We calculated the minimum direct gap, electron affinity and ionisation energy of 15 films that contain oxygen with HSE06@PBE, using GPAW 26.7.0, and collected the results in the table. Before these calculations, the structures had been relaxed with a different method, PBEsol.

| crystal | crystal structure | film | minimum direct gap (eV) | electron affinity (eV) | ionisation energy (eV) |
|---|---|---|---|---|---|
| GeO2(100) | Pbcn | 6.5 Å | 3.743 | 6.19 | 9.8 |
| ZrGeO4(001) | I4_1/a | 13.2 Å | 5.962 | 2.92 | 8.8 |
| ZrSiO4(001) | – | 13 Å, O at the surface | 6.344 | 2.45 | 8.7 |
| BeO(10-10) | wurtzite | 18.7 Å | 7.423 | 1.07 | 8.5 |
| ZrHfO4(100) | P2_1 | 10.1 Å | 5.251 | 3.06 | 8.2 |
| ZrSi3O8(100) | Cmmm | 9.1 Å | 3.915 | 4.19 | 8.1 |
| NaClO3(001) | P2_1/m | 12.4 Å | 6.785 | 1.08 | 7.8 |
| LiSiNO(100) | Pca2_1 | 5.2 Å | 4.808 | 1.97 | 6.8 |
| NaYSO(11-20) | P3m1 | 8.5 Å | 4.090 | 1.78 | 5.7 |
| LaLuY2O6(11-20) | P3m1 | 5.5 Å | 4.166 | 1.24 | 5.3 |
| LaYO3(11-20) | P-3m1 | 5.7 Å | 3.936 | 1.21 | 5.0 |
| La2O3(11-20) | P-3m1 | 5.9 Å | 3.863 | 1.05 | 4.8 |
| Na2O(111) | antifluorite | 9.6 Å | 2.993 | 1.35 | 4.3 |
| Li2CdSiO4(100) | C2/m | 9.6 Å | 3.486 | 0.82 | 4.2 |
| LaSO(110) | Cmce | 8.0 Å | 3.074 | 1.21 | 4.2 |

In most cases a crystal with a larger electron affinity than another also has a higher ionisation energy. One pair that goes against it is NaYSO(11-20) (electron affinity 1.78 eV, ionisation energy 5.7 eV) and BeO(10-10) (electron affinity 1.07 eV, ionisation energy 8.5 eV). NaYSO(11-20) has the larger electron affinity, yet its ionisation energy is lower.

Na2O(111) is another exception: its electron affinity is larger than that of NaClO3(001) (1.35 eV against 1.08 eV), yet its ionisation energy is lower (4.3 eV against 7.8 eV). Take the 4 crystals that contain lanthanum. Their mean ionisation energy is 4.8 eV, against 7.4 eV for the others.